For 18 point defects in crystals that contain aluminium, the maximum gap near the Fermi level, change in volume per atom and distance to the site's neighbours given below were calculated at the PBEsol level using VASP.

```
crystal      crystal structure                                                                defect  max. gap near the Fermi level (eV)  change in volume (%)  mean distance to neighbours (Å)
Al2O3                     C2/m                                                              8.33% Si                                 4.1                 1.028                            1.713
TaAlO4                    Cmmm                                             W-doped, cell of 24 atoms                                 1.0                -0.863                            1.965
GaAlN2                    P3m1  Ge-doped, +1.6% biaxial strain in the (0001) plane, cell of 32 atoms                                 2.2                 0.794                            1.970
Al3GaP4                     Cc                                                               12.5% C                                 1.2                -6.215                            2.007
AlGaO3                    C2/m                                                              16.7% Ti                                 3.4                 1.059                            2.044
AlGa2N3                   Immm                                                               6.67% C                                 0.9                 0.912                            2.088
InAlN2                    P3m1                       12.5% O, +1% biaxial strain in the (0001) plane                                 0.6                 1.231                            2.093
AlN                   wurtzite                                            Sn-doped, cell of 36 atoms                                 2.9                 3.088                            2.153
AlGa2InP4                P-4m2                                             O-doped, cell of 32 atoms                                 0.3                -2.337                            2.175
AlGaAsP                   Fmm2                                                                25% Ni                                 0.6                -3.039                            2.244
Al2Ga3As2P3                R3m                                            Zn-doped, cell of 30 atoms                                 0.9                -0.324                            2.407
Al5GaAs6                  Pmm2                                            Si-doped, cell of 24 atoms                                 0.9                 0.003                            2.420
Al2SbAs                    R3m                                                              12.5% Si                                 0.4                -1.754                            2.428
Al4Ga4SbAs7                 Pm                                            Zn-doped, cell of 32 atoms                                 0.4                -0.429                            2.436
Al5GaAs3P3                P3m1                                                               8.33% S                                 0.7                -0.796                            2.439
Al3Sb2P                   Imm2                                                              6.67% Si                                 0.5                -0.443                            2.510
Al2In3As3P2                 Cm                                                               16.7% S                                 0.6                -0.185                            2.518
Al4As3P                   Amm2                                            Sn-doped, cell of 32 atoms                                 0.6                 1.691                            2.610
```

As a rule, though not without exception, the crystals with a larger distance to the site's neighbours show a smaller maximum gap near the Fermi level. The tendency does not hold for Al5GaAs3P3 with 8.33% S compared with O-doped AlGa2InP4. Although the distance to the site's neighbours of Al5GaAs3P3 with 8.33% S is larger, 2.439 Å as opposed to 2.175 Å, its maximum gap near the Fermi level of 0.7 eV is larger than the 0.3 eV of O-doped AlGa2InP4.

The distance to the site's neighbours ranges from 1.713 Å for Al2O3 with 8.33% Si to 2.610 Å for Sn-doped Al4As3P. Of the crystals listed, 3 contain oxygen. Their mean distance to the site's neighbours is 1.907 Å, while that of the others is 2.300 Å.